The band gap and formation energy of 11 crystals that contain scandium were computed in VASP at the r2SCAN level and are listed here. Unlike the other columns, the mean atomic mass follows directly from the formula.

| crystal | structure | band gap (eV) | mean atomic mass (u) | formation energy (eV/atom) |
|---|---|---|---|---|
| Ba2ScRuO6 | Fm-3m | 0.65 | 51.7 | −2.807 |
| ScInCd2O5 | P6_3/mmc | 1.34 | 51.6 | −2.025 |
| Ba2ScTiO6 | Fm-3m | 0.00 | 46.3 | −3.300 |
| Sc2BN3 | P3m1 | 2.00 | 23.8 | −1.152 |
| ScGa2 | P6/mmm | 0.00 | 61.5 | −0.623 |
| Y5Sc3In4N12 | I-4m2 | 0.90 | 50.3 | −1.329 |
| YSc2Ga2InN6 | Cm | 1.79 | 43.1 | −1.043 |
| ScAgS2 | P3m1 | 1.83 | 54.2 | −1.434 |
| ScNbC2 | P4/mmm | 0.00 | 40.5 | −0.763 |
| ScNbPb2O6 | Pmm2 | 2.72 | 64.8 | −2.551 |
| Sc2AlIn2N5 | C2/m | 1.96 | 41.7 | −1.061 |

No clear link between the formation energy and the band gap appears in these data.